### Results for sheets that contain oxygen: minimum direct gap, mean nearest-neighbour distance and layer spacing

Below are 10 sheets that contain oxygen with their minimum direct gap, mean nearest-neighbour distance and layer spacing. All values were calculated with r2SCAN+rVV10 using the unnamed code.

| crystal | form | minimum direct gap (eV) | mean nearest-neighbour distance (Å) | layer spacing (Å) |
|---|---|---|---|---|
| V2O5 | 2 layers | 2.4 | 1.684 | 4.3490 |
| MoO3 | 2 layers | 3.1 | 1.755 | 6.9311 |
| ZnMoO4 | 2 layers | 3.3 | 1.829 | 6.1682 |
| PbSeO3 | 3 layers | 3.6 | 1.838 | 4.1947 |
| NiO2 | 3 layers | 1.7 | 1.855 | 4.3597 |
| ZnPbO2 | 4 layers | 1.0 | 2.081 | 4.3511 |
| W4S3O5 | 2 layers | 1.4 | 2.113 | 5.9921 |
| SnPb3O4 | 2 layers | 1.8 | 2.243 | 5.0739 |
| NbI2O | 3 layers | 1.1 | 2.335 | 7.4229 |
| Tl2O | 2 layers | 1.1 | 2.523 | 6.4346 |

At 2.523 Å, the mean nearest-neighbour distance of Tl2O is the largest mean nearest-neighbour distance here. The smallest mean nearest-neighbour distance is that of V2O5, at 1.684 Å. There is a general tendency here: the minimum direct gap is mostly smaller where the mean nearest-neighbour distance is larger. Compare PbSeO3 with V2O5. Although the mean nearest-neighbour distance of PbSeO3 is larger (1.838 Å against 1.684 Å), its minimum direct gap is larger, at 3.6 eV against 2.4 eV. Although the mean nearest-neighbour distance of PbSeO3 (1.838 Å) is close to that of NiO2 (1.855 Å), the minimum direct gap is quite different: 3.6 eV for PbSeO3 and 1.7 eV for NiO2.